### Calculated formation energy, maximum zone-centre phonon frequency without LO shift, density and volume per atom of crystals that contain hafnium

For 10 crystals that contain hafnium, the formation energy, maximum zone-centre phonon frequency without LO shift, density and volume per atom were calculated with PBE, using VASP, and are collected in the following table.

| crystal | formation energy (eV/atom) | max. phonon at Γ, no LO shift (cm⁻¹) | density (g/cm³) | volume per atom (Å³) |
|---|---|---|---|---|
| Sr2ZrHfO6 (Amm2) | -3.326 | 759.4 | 6.237 | 14.40 |
| ZrHfSi2O8 (C222) | -2.891 | 867.5 | 5.416 | 11.60 |
| HfVO4 (P-4m2) | -2.756 | 682.8 | 7.800 | 10.41 |
| HfSi2SnO8 (P2) | -2.445 | 884.3 | 5.902 | 11.29 |
| Hf2SN2 (P6_3/mmc) | -1.775 | 620.1 | 9.694 | 14.29 |
| Hf5SiN8 (F-43m) | -1.451 | 822.2 | 9.809 | 12.49 |
| HfC (rock salt) | -1.014 | 426.8 | 12.608 | 12.54 |
| ZrHf4C5 (I4/mmm) | -0.994 | 598.1 | 11.360 | 12.65 |
| SrHfSb2Te2 (P4mm) | -0.733 | 140.2 | 7.325 | 28.90 |
| ScHfRu2 (P4/mmm) | -0.696 | 279.3 | 10.518 | 16.80 |

A tendency can be seen for the maximum zone-centre phonon frequency without LO shift to be lower where the formation energy is higher. Against this tendency, HfSi2SnO8 has a higher formation energy than Sr2ZrHfO6 (-2.445 eV/atom against -3.326 eV/atom) and still a higher maximum zone-centre phonon frequency without LO shift (884.3 cm⁻¹ against 759.4 cm⁻¹). The maximum zone-centre phonon frequency without LO shift ranges from 140.2 cm⁻¹ for SrHfSb2Te2 to 884.3 cm⁻¹ for HfSi2SnO8.